**A data brief on crystals that contain boron: volume per atom, effective hole mass and density**

We calculated the volume per atom, effective hole mass and density of 15 crystals that contain boron with r2SCAN, using VASP. The results are summarized in the table.

| crystal | structure | volume per atom (Å³) | hole mass (mₑ) | density (g/cm³) |
|---|---|---|---|---|
| YB3O6 | Ibam | 9.8 | 2.29 | 3.681 |
| Sc2AlB5N8 | Cm | 8.9 | 1.42 | 3.303 |
| TlBO3 | R-3c | 11.6 | 1.38 | 7.561 |
| AlB3N4 | P-4m2 | 6.9 | 0.83 | 3.461 |
| Al3GaB2N6 | P3m1 | 9.1 | 0.80 | 3.890 |
| Sc2In2BN5 | R3m | 10.8 | 0.72 | 6.173 |
| Sc5BN6 | R32 | 12.5 | 0.71 | 3.541 |
| ScGaBN3 | P3m1 | 10.6 | 0.63 | 4.374 |
| Ga2InBN4 | P3m1 | 11.1 | 0.49 | 6.022 |
| Al2In3BN6 | P3m1 | 12.3 | 0.46 | 5.571 |
| AlB2P3 | I-4m2 | 14.3 | 0.31 | 2.734 |
| B2AsN | P-4m2 | 9.6 | 0.30 | 4.795 |
| Al2Ga3In2BP8 | Pm | 20.4 | 0.27 | 3.829 |
| B4AsP3 | I-42m | 12.1 | 0.26 | 3.616 |
| Ga2BP3 | P3m1 | 17.3 | 0.25 | 3.882 |

The effective hole mass ranges from 0.25 mₑ for Ga2BP3 to 2.29 mₑ for YB3O6. As a rule, the volume per atom is smaller where the effective hole mass is larger, though the trend is not strict. For TlBO3 and B2AsN, the relation is reversed. The effective hole mass of TlBO3 is larger (1.38 mₑ against 0.30 mₑ), but its volume per atom is larger (11.6 Å³ against 9.6 Å³). YB3O6 and AlB3N4 likewise depart from the pattern. The effective hole mass is larger for YB3O6 (2.29 mₑ) than for AlB3N4 (0.83 mₑ), whereas the volume per atom is larger for YB3O6 (9.8 Å³) than for AlB3N4 (6.9 Å³). Taking only the 4 crystals that contain phosphorus, the effective hole mass averages 0.27 mₑ. The remaining crystals average 0.91 mₑ.